This table brings together 12 films that contain vanadium and their work function and mean nearest-neighbour distance. The numbers come from LDA calculations run in VASP.

```json
[
  {"crystal": "VO2(001)", "crystal structure": "rutile", "film": "5.4 Å", "work function (eV)": 5.3, "mean nearest-neighbour distance (Å)": 1.78},
  {"crystal": "VN(110)", "crystal structure": "zinc blende", "film": "10.8 Å", "work function (eV)": 4.8, "mean nearest-neighbour distance (Å)": 1.84},
  {"crystal": "VIrO4(100)", "crystal structure": "Cmmm", "film": "9.4 Å", "work function (eV)": 6.2, "mean nearest-neighbour distance (Å)": 1.88},
  {"crystal": "Ta2VCN2(010)", "crystal structure": "Amm2", "film": "8.9 Å", "work function (eV)": 4.5, "mean nearest-neighbour distance (Å)": 1.94},
  {"crystal": "TaVC2(10-10)", "crystal structure": "R-3m", "film": "5.2 Å", "work function (eV)": 4.6, "mean nearest-neighbour distance (Å)": 1.95},
  {"crystal": "Ta3V2N5(11-20)", "crystal structure": "–", "film": "7 Å, V at the surface", "work function (eV)": 4.4, "mean nearest-neighbour distance (Å)": 2.06},
  {"crystal": "VTl2CS(11-20)", "crystal structure": "P-6m2", "film": "5.1 Å", "work function (eV)": 4.0, "mean nearest-neighbour distance (Å)": 2.31},
  {"crystal": "VCrW(001)", "crystal structure": "–", "film": "13 Å, Cr at the surface", "work function (eV)": 4.6, "mean nearest-neighbour distance (Å)": 2.40},
  {"crystal": "VNi2(001)", "crystal structure": "Immm", "film": "7.4 Å", "work function (eV)": 5.3, "mean nearest-neighbour distance (Å)": 2.43},
  {"crystal": "ZrVSi2(100)", "crystal structure": "Pmn2_1", "film": "7.3 Å", "work function (eV)": 4.2, "mean nearest-neighbour distance (Å)": 2.44},
  {"crystal": "VWMo(001)", "crystal structure": "–", "film": "13 Å, Mo at the surface", "work function (eV)": 4.8, "mean nearest-neighbour distance (Å)": 2.54},
  {"crystal": "VW2(001)", "crystal structure": "–", "film": "13 Å, W at the surface", "work function (eV)": 5.1, "mean nearest-neighbour distance (Å)": 2.56}
]
```

For these crystals, the work function and the mean nearest-neighbour distance appear to vary independently of each other. On average, the work function is 4.4 eV for the 3 crystals that contain carbon and 5.0 eV for the rest. Of all the crystals in the table, VIrO4(100) has the largest work function at 6.2 eV, while VTl2CS(11-20) has the smallest work function at 4.0 eV.